## Densities of states near the Fermi level of crystals of space group Pm that contain silicon

The values below are calculated, not measured. They give the densities of states near the Fermi level of 11 crystals of space group Pm that contain silicon, from PBE runs in SIESTA. The atomic positions and cells had been relaxed with PBEsol before these runs. Unlike the other columns, the mean atomic mass follows directly from the formula.

| crystal | DOS within 0.2 eV of the Fermi level (states/eV per atom) | mean atomic mass (u) |
|---|---|---|
| NiPdPt2Si4 | 0.26 | 83 |
| Co2Ir2Si3Ge | 0.34 | 82 |
| CoPd5Si2Ge | 0.45 | 80 |
| Ni4Pd3Si | 1.25 | 73 |
| NiPd2PtSi4 | 0.28 | 72 |
| ZrNi2PtSi4 | 0.38 | 65 |
| ZrTiSiGe | 0.27 | 60 |
| TiCo2IrSi4 | 0.71 | 59 |
| Ni2PdRuSi4 | 0.25 | 55 |
| ZrTi3Si3Ge | 0.36 | 49 |
| Ti3NiSi4 | 0.48 | 39 |

The density of states near the Fermi level ranges from 0.25 states/eV per atom for Ni2PdRuSi4 to 1.25 states/eV per atom for Ni4Pd3Si. Knowing the mean atomic mass of a crystal here does not tell us much about its density of states near the Fermi level. Compare Ni4Pd3Si with NiPd2PtSi4. Their mean atomic mass is close, 73 u and 72 u. But the density of states near the Fermi level is 1.25 states/eV per atom for Ni4Pd3Si and 0.28 states/eV per atom for NiPd2PtSi4.

A calculated result does not mean the crystal can be made. Some of the crystals here are known only on paper.